### Crystals of space group I-42m and their linear thermal expansion coefficient at 300 K and elastic constant C44

The following table contains calculated values: the linear thermal expansion coefficient at 300 K and elastic constant C44 of 10 crystals of space group I-42m, obtained with PET-OMAD-S in UPET 0.3.1.

| crystal | linear thermal expansion at 300 K (×10⁻⁶/K) | C44 (GPa) |
|---|---|---|
| Li2ZnSnS4 | 10.9 | 20.64 |
| Al3GaSb4 | 3.4 | 37.10 |
| AlIn3Sb4 | 6.0 | 28.93 |
| Rb3VO8 | 35.4 | 11.50 |
| Cu2ZnSnSe4 | 8.2 | 34.46 |
| Cu2HgSiS4 | 7.0 | 36.55 |
| Al4SbAs3 | 3.2 | 45.80 |
| Cu2HgSiSe4 | 6.8 | 32.71 |
| Ga4SbAs3 | 6.0 | 48.40 |
| Cu2HgSiTe4 | 7.1 | 27.37 |

The highest elastic constant C44 is found for Ga4SbAs3 and the lowest for Rb3VO8. The elastic constant C44 and the linear thermal expansion coefficient at 300 K tend to move in opposite directions: where the elastic constant C44 is higher, the linear thermal expansion coefficient at 300 K is usually smaller.

Not every pair follows this pattern. For Cu2HgSiS4 the elastic constant C44 is 36.55 GPa and for AlIn3Sb4 it is 28.93 GPa, so Cu2HgSiS4 has the higher elastic constant C44, yet the linear thermal expansion coefficient at 300 K of Cu2HgSiS4, 7.0 ×10⁻⁶/K, is larger than the 6.0 ×10⁻⁶/K of AlIn3Sb4. Of the crystals in the table, 4 contain antimony. Their mean elastic constant C44 is 40.06 GPa, and that of the others 27.20 GPa.